We ran PBEsol calculations in ABINIT 10.8.3 on 6 crystals of space group P6_3/m, and the table shows the resulting lattice parameter a and formation energy. The mean atomic mass in the table was not calculated but simply worked out from each formula.

| crystal | a (Å) | mean atomic mass (u) | formation energy (eV/atom) |
|---|---|---|---|
| Sn3N4 | 8.85 | 59 | 0.214 |
| Ge3N4 | 8.05 | 39 | −0.200 |
| LaH3O3 | 6.48 | 27 | −2.012 |
| InH3O3 | 6.95 | 24 | −1.210 |
| Si3N4 | 7.62 | 20 | −1.269 |
| YH3O3 | 6.23 | 20 | −2.041 |

Sorting the table by formation energy shows the lattice parameter a mostly rising with it, so crystals with a higher formation energy usually have a larger lattice parameter a. One exception to this is InH3O3, which has a higher formation energy than Si3N4 (−1.210 eV/atom against −1.269 eV/atom), yet its lattice parameter a of 6.95 Å is smaller than the 7.62 Å of Si3N4. The lattice parameter a ranges from 6.23 Å for YH3O3 up to 8.85 Å for Sn3N4.